### Table: volume per atom, density of states near the Fermi level and formation energy of crystals of space group R3m

Listed below are the volume per atom, density of states near the Fermi level and formation energy of 13 crystals of space group R3m, as calculated with PBEsol in the unnamed code.

```
crystal	volume per atom (Å³)	DOS within 0.2 eV of the Fermi level (states/eV per atom)	formation energy (eV/atom)
Ti2VMo2N5	9.3	0.53	-1.1355
HfMoSiC	14.0	0.42	-0.4434
TaSi4C5	11.1	0.27	-0.1008
Ni3Cu3Sn2	13.1	0.45	-0.0753
AlInBiP	28.1	0.23	-0.0003
In4As2PN	24.1	0.09	0.0066
GaIn2B2P5	18.4	0.07	0.0414
MnFeNiPt	12.7	1.04	0.0795
In2AsN	21.2	0.19	0.1363
Si7C3	13.1	0.24	0.1870
Si9C	18.1	0.07	0.1907
Si3C	14.2	0.22	0.2602
K2Al3Ga3	21.7	0.27	0.3085
```

Of all crystals here, Ti2VMo2N5 comes out with the smallest volume per atom, 9.3 Å³. At the other end is AlInBiP, with 28.1 Å³. Crystals with a larger volume per atom mostly have a lower density of states near the Fermi level. This does not hold for AlInBiP and Si9C. The volume per atom of AlInBiP is larger (28.1 Å³ against 18.1 Å³), but its density of states near the Fermi level of 0.23 states/eV per atom is higher than the 0.07 states/eV per atom of Si9C. Likewise, K2Al3Ga3 does not follow the tendency when set beside Si3C. Its volume per atom (21.7 Å³) is larger than that of Si3C (14.2 Å³), while its density of states near the Fermi level (0.27 states/eV per atom) is higher than that of Si3C (0.22 states/eV per atom). Averaged over the 4 crystals that contain indium, the volume per atom is 22.9 Å³. For the remaining crystals the mean is 14.1 Å³. Not all of these crystals may be possible to make, and calculations of this kind can't tell us which. Some exist only on paper.